## Computed maximum zone-centre phonon frequency without LO shift, mean nearest-neighbour distance and density for crystals of space group P3m1

Below are 6 crystals of space group P3m1. Their maximum zone-centre phonon frequency without LO shift, mean nearest-neighbour distance and density were calculated with r2SCAN. The program was VASP. The mean atomic mass is not a result of the calculations. It follows from the formula.

\begin{tabular}{lrrrr}
\hline
crystal & max. phonon at Γ, no LO shift (cm⁻¹) & mean atomic mass (u) & mean nearest-neighbour distance (Å) & density (g/cm³) \\
\hline
Al3Sb2As & 360.71 & 67 & 2.5665 & 4.054 \\
Mg2TeS & 349.93 & 52 & 2.5370 & 3.117 \\
AlInAs2 & 350.51 & 73 & 2.5043 & 4.740 \\
Al2GaSbAs2 & 374.10 & 66 & 2.4903 & 4.375 \\
InBP2 & 712.35 & 47 & 2.1330 & 4.292 \\
Ga2PN & 576.22 & 46 & 2.0695 & 4.898 \\
\hline
\end{tabular}

The largest mean nearest-neighbour distance in the table belongs to Al3Sb2As, at 2.5665 Å. The smallest belongs to Ga2PN, at 2.0695 Å. Crystals with a higher maximum zone-centre phonon frequency without LO shift mostly have a smaller mean nearest-neighbour distance. The tendency does not hold for Al3Sb2As and Mg2TeS. The maximum zone-centre phonon frequency without LO shift of Al3Sb2As is 360.71 cm⁻¹, that of Mg2TeS is 349.93 cm⁻¹. The mean nearest-neighbour distance of Al3Sb2As is 2.5665 Å, that of Mg2TeS is 2.5370 Å, so it is larger for Al3Sb2As.